Calculated values (PBEsol, VASP 6.6.1) of the density of states near the Fermi level, distance to the site's neighbours and change in volume per atom are listed for 15 point defects in crystals that contain nitrogen.

```
crystal,crystal structure,defect,DOS within 0.4 eV of the Fermi level (states/eV per atom),mean distance to neighbours (Å),change in volume (%)
Al4PN3,P3m1,8.33% C,0.05,1.9521,0.0
AlGaAsN,P3m1,12.5% Ge,0.13,1.9433,0.8
GaInAsN,Pmm2,"25% Si, −2% biaxial strain in the (100) plane",0.17,2.4175,-2.9
La2Hf3CN4,R-3m,8.33% O,0.24,2.2925,-0.2
Hf2Ti2C3N,R-3m,8.33% P,0.26,2.4036,2.8
Zr3CN2,P-6m2,"Cl-doped, cell of 36 atoms",0.27,2.4923,1.8
Ti2CN,R-3m,14.3% P,0.32,2.2996,4.1
Zr2TaNbN4,Pmm2,"Sb-doped, cell of 32 atoms",0.34,2.3523,2.1
Ti4CN3,Pm-3m,25% Nb,0.37,2.1370,3.4
TaNbCN,P3m1,"O-doped, cell of 32 atoms",0.38,2.2623,0.0
ZrHf2Ti4N7,I4mm,7.14% Cl,0.39,2.5152,5.7
Hf2VN3,P-3m1,8.33% Zr,0.48,2.2443,0.2
VN,NiAs type,12.5% S,0.50,2.1985,6.6
HfTi3N2,Amm2,"C-doped, cell of 24 atoms",0.51,2.1191,0.7
Fe3N,P6_322,16.7% C,0.91,1.8905,0.0
```

ZrHf2Ti4N7 with 7.14% Cl has the largest distance to the site's neighbours in the table, 2.5152 Å, and Fe3N with 16.7% C the smallest, 1.8905 Å. Sorting by distance to the site's neighbours gives no clear order in the change in volume per atom. Cl-doped Zr3CN2 and ZrHf2Ti4N7 with 7.14% Cl: distance to the site's neighbours 2.4923 Å and 2.5152 Å, change in volume per atom 1.8 % and 5.7 %. Almost equal in the one, clearly apart in the other. Mean distance to the site's neighbours: 2.4533 Å for the 3 crystals that contain zirconium, 2.1800 Å for the rest.